Calculations with GPAW at the LDA level supply the densities of states near the Fermi level of the 10 crystals that contain sulfur assembled in the table. The crystal structures used here had previously been relaxed with r2SCAN. The mean atomic mass given in the table is not a calculated result but follows directly from the chemical formula.

| crystal | structure | mean atomic mass (u) | DOS within 0.2 eV of the Fermi level (states/eV per atom) |
|---|---|---|---|
| Al2TeS | Fmmm | 53.4 | 0.107 |
| Au8S | F-43m | 178.6 | 0.151 |
| InBiS2 | P2_1/m | 97.0 | 0.158 |
| BeGa2P2S | P-6m2 | 40.4 | 0.203 |
| NaCu4S4 | P-3m1 | 45.0 | 0.252 |
| WMoS6 | P4mm | 59.0 | 0.276 |
| Ti3NiS6 | R-3 | 39.5 | 0.375 |
| SrBi2S6 | P-31m | 77.5 | 0.412 |
| Ta2S5 | Cmmm | 74.6 | 0.571 |
| Cu3BiS4 | P-43m | 66.0 | 0.606 |

At one end of the range of densities of states near the Fermi level stands Cu3BiS4 with 0.606 states/eV per atom, at the other Al2TeS with 0.107 states/eV per atom. Knowing the mean atomic mass of a crystal in this set says little about its density of states near the Fermi level, since the two vary without any evident pattern.